**Results for crystals of the CsCl type: Fermi velocity and lattice parameter a**

For 14 crystals of the CsCl type, the Fermi velocity and lattice parameter a were calculated with mBEEF, using VASP 6.6.1. The results are collected in the following table.

```
crystal,mean Fermi velocity (×10⁵ m/s),a (Å)
VMo,7.06,3.05
FeCo,5.94,2.83
CoNi,3.93,2.81
GaPt,8.53,3.07
VRe,5.22,3.00
AgPt,3.26,3.17
AlRu,5.83,2.97
PtRu,4.24,3.06
VCr,5.08,2.87
VRu,3.27,2.98
AlNi,7.33,2.85
AgRu,3.75,3.11
CuPt,3.04,2.96
AlPt,9.78,3.04
```

The lattice parameter a and the Fermi velocity did not show any clear connection here. The mean lattice parameter a was 3.06 Å for the 5 crystals that contain platinum and 2.94 Å for the others.